The table lists 11 point defects in crystals that contain copper with their change in volume per atom and density of states near the Fermi level. Every value comes from my HSE06 calculations in the unnamed code.

```
crystal     crystal structure                      defect  change in volume (%)  DOS within 0.4 eV of the Fermi level (states/eV per atom)
BeCu2GeSe4              I-42m  Sb-doped, cell of 32 atoms                   1.4                                                       0.06
Sr2Cu3O5                 Cmmm  In-doped, cell of 40 atoms                   1.7                                                       0.11
Cu3AsSe4                I-42m  Bi-doped, cell of 32 atoms                   2.3                                                       0.12
MgCu2O3                  Pmmn                     8.33% F                   3.3                                                       0.19
Cu3Ge                P6_3/mmc  Li-doped, cell of 24 atoms                   0.1                                                       0.22
CuAu                   P4/mmm                    6.25% Ag                   0.1                                                       0.22
Cu3Sn                P6_3/mmc  Ni-doped, cell of 24 atoms                  -0.8                                                       0.23
Nb2Al3Cu             P6_3/mmc                    8.33% Pd                   0.3                                                       0.24
Cu4Pd                    C2/m  Ni-doped, cell of 30 atoms                  -1.3                                                       0.25
Cu                        fcc                      3.7% V                   1.3                                                       0.28
Ti2Cu                  I4/mmm                    11.1% Ni                  -0.7                                                       0.38
```

Where the density of states near the Fermi level is higher, the change in volume per atom is mostly smaller. One case that goes against this is MgCu2O3 with 8.33% F and Sb-doped BeCu2GeSe4: MgCu2O3 with 8.33% F has the higher density of states near the Fermi level of the two (0.19 states/eV per atom against 0.06 states/eV per atom), yet its change in volume per atom of 3.3 % is larger than the 1.4 % of Sb-doped BeCu2GeSe4. I get the highest density of states near the Fermi level for Ti2Cu with 11.1% Ni (0.38 states/eV per atom) and the lowest density of states near the Fermi level for Sb-doped BeCu2GeSe4 (0.06 states/eV per atom).